Below are 8 crystals of the CsCl type with their Fermi velocity and lattice parameter a. All values come from WC calculations run in Quantum ESPRESSO 7.5.

```
crystal  mean Fermi velocity (×10⁵ m/s)   a (Å)
LaMg                              3.668  3.9127
MgSc                              3.185  3.5724
LiZr                              3.318  3.3271
ZrOs                              9.333  3.2532
InRh                              3.832  3.1925
TiPt                              4.002  3.1447
ZnAg                             14.597  3.1253
LiAg                             10.209  3.1133
```

Crystals with a larger lattice parameter a mostly have a lower Fermi velocity. Compare LaMg and MgSc: the lattice parameter a of LaMg is larger (3.9127 Å against 3.5724 Å), while its Fermi velocity of 3.668 ×10⁵ m/s is higher than the 3.185 ×10⁵ m/s of MgSc. The largest lattice parameter a in the table belongs to LaMg (3.9127 Å), the smallest to LiAg (3.1133 Å). Similar lattice parameters a do not imply similar Fermi velocities: TiPt and ZnAg have lattice parameters a of 3.1447 Å and 3.1253 Å but Fermi velocities of 4.002 ×10⁵ m/s and 14.597 ×10⁵ m/s.